**Results for crystals that contain oxygen: net spin moment per atom and mean nearest-neighbour distance**

The following table holds calculated net spin moment per atom and mean nearest-neighbour distance for 8 crystals that contain oxygen. The calculations used PBE and were run in the unnamed plane-wave code. Unlike the other columns, the mean atomic mass is taken from the formula, not from the calculations.

| crystal | structure | net moment per atom (μB) | mean atomic mass (u) | mean nearest-neighbour distance (Å) |
|---|---|---|---|---|
| CeGd3O4 | Amm2 | 3.0 | 84.48 | 2.34 |
| LiLaVO4 | P4/nmm | 0.1 | 37.26 | 2.02 |
| MnZn5O6 | Cm | 0.4 | 39.82 | 2.00 |
| HfTi2VO8 | Pmmm | 0.1 | 37.76 | 1.97 |
| Al2FeBiO6 | R3 | 0.5 | 41.48 | 1.96 |
| CoRuO3 | R3c | 0.5 | 41.60 | 1.94 |
| TiV3O8 | Cmmm | 0.2 | 27.39 | 1.92 |
| FeHO2 | C2/c | 0.0 | 22.21 | 1.57 |

On the whole, a higher mean atomic mass goes with a larger net spin moment per atom. The tendency does not hold for HfTi2VO8 and TiV3O8. Although HfTi2VO8 has a higher mean atomic mass (37.76 u, compared with 27.39 u), its net spin moment per atom is smaller: 0.1 μB against 0.2 μB. Of the crystals in the table, CeGd3O4 has the largest net spin moment per atom, 3.0 μB, and FeHO2 the smallest net spin moment per atom, 0.0 μB.